Crystals of three elements: effective electron mass and Poisson's ratio

Below are the effective electron mass and Poisson's ratio of 14 crystals of three elements. The values come from PBE+D3(BJ) calculations done in VASP 6.6.1, not from measurement.

```
crystal,structure,electron mass (mₑ),Poisson's ratio
MoAsBr,R3m,0.455,0.2220
ZnCdBr4,C2/m,0.264,0.2913
MgCd2Cl6,P-31m,0.401,0.2855
TaBiCl8,P2,2.394,0.3004
Ga2TeSe,R3m,0.099,0.2499
MgZnBr4,P2/m,0.348,0.2760
ZnCdCl4,P2/m,0.371,0.2979
CdHgI4,C2/m,0.448,0.3211
MgZnI4,P2/m,0.554,0.2701
Bi2Te2Se,R3m,0.102,0.2486
CdSnBr6,R3,0.561,0.2751
BiAsF10,P4/m,1.200,0.2168
Mg2BrCl3,Cm,0.354,0.2521
PtSn2S6,P-3m1,0.418,0.2363
```

We see no clear connection between the Poisson's ratio and the effective electron mass among these crystals. The 5 crystals that contain cadmium have a mean Poisson's ratio of 0.2942, the others one of 0.2525. With 0.3004 and 0.2979, TaBiCl8 and ZnCdCl4 are nearly equal in Poisson's ratio, yet the effective electron mass is 2.394 mₑ for TaBiCl8 and 0.371 mₑ for ZnCdCl4. The Poisson's ratio ranges from 0.2168 for BiAsF10 to 0.3211 for CdHgI4.